The table lists the minimum direct gaps of 7 crystals of space group R-3m, calculated with HSE06@PBE in GPAW. All structures were first relaxed with LDA and then used for these calculations. The mean atomic mass is independent of the calculations, being determined by the formula.

| crystal | mean atomic mass (u) | minimum direct gap (eV) |
|---|---|---|
| Cs2LiLuCl6 | 66 | 6.809 |
| Cs2CdSe2O6 | 57 | 5.737 |
| Rb2CdSe2O6 | 49 | 5.767 |
| LiBiF4 | 49 | 5.855 |
| Li2ICl | 44 | 4.269 |
| K2CdSe2O6 | 40 | 5.646 |
| Na2CdSe2O6 | 37 | 5.411 |

Ordered by mean atomic mass, the crystals fall roughly into the same order of minimum direct gap. Compared with LiBiF4, Cs2CdSe2O6 has a higher mean atomic mass (57 u against 49 u) but a smaller minimum direct gap (5.737 eV against 5.855 eV), contrary to the trend.